**The mean nearest-neighbour distance and minimum direct gap of crystals of space group I4_1/amd**

Using VASP and PBEsol, we calculated the mean nearest-neighbour distance and minimum direct gap for 16 crystals of space group I4_1/amd, and the table shows the results. Unlike the other properties, the mean atomic mass needs no calculation beyond simple arithmetic, since it comes straight from the formula.

```
crystal  mean atomic mass (u)  mean nearest-neighbour distance (Å)  minimum direct gap (eV)
LuInN2                   79.5                                2.308                      1.1
ZrSiSe4                  72.5                                2.355                      0.9
HfO2                     70.2                                2.048                      4.6
LiTlO2                   60.8                                2.252                      1.4
HfSnO4                   60.2                                1.967                      2.5
MgHfN2                   57.7                                2.184                      0.7
ZrHfO4                   55.6                                2.179                      3.5
ZrS2                     51.8                                2.528                      0.5
ZrSnO4                   45.7                                1.974                      2.6
MgWO4                    45.4                                1.828                      4.4
TiSnO4                   38.4                                1.844                      2.7
KScO2                    29.0                                2.121                      2.6
LiGaO2                   27.2                                1.970                      3.7
ScVO4                    26.6                                1.775                      2.6
TiO2                     26.6                                1.930                      2.4
SrLi4N2                  20.5                                2.056                      1.2
```

- Of all the crystals here, ZrS2 has the largest mean nearest-neighbour distance (2.528 Å) and ScVO4 the smallest (1.775 Å).
- There is a clear tendency here for a larger mean nearest-neighbour distance to come with a smaller minimum direct gap.
- The trend does not hold for HfO2 and ScVO4. With 2.048 Å against 1.775 Å, HfO2 is the one whose mean nearest-neighbour distance is larger, but its minimum direct gap is larger (4.6 eV against 2.6 eV).
- HfO2 and SrLi4N2 have nearly the same mean nearest-neighbour distance, 2.048 Å and 2.056 Å, but clearly different minimum direct gaps: 4.6 eV against 1.2 eV.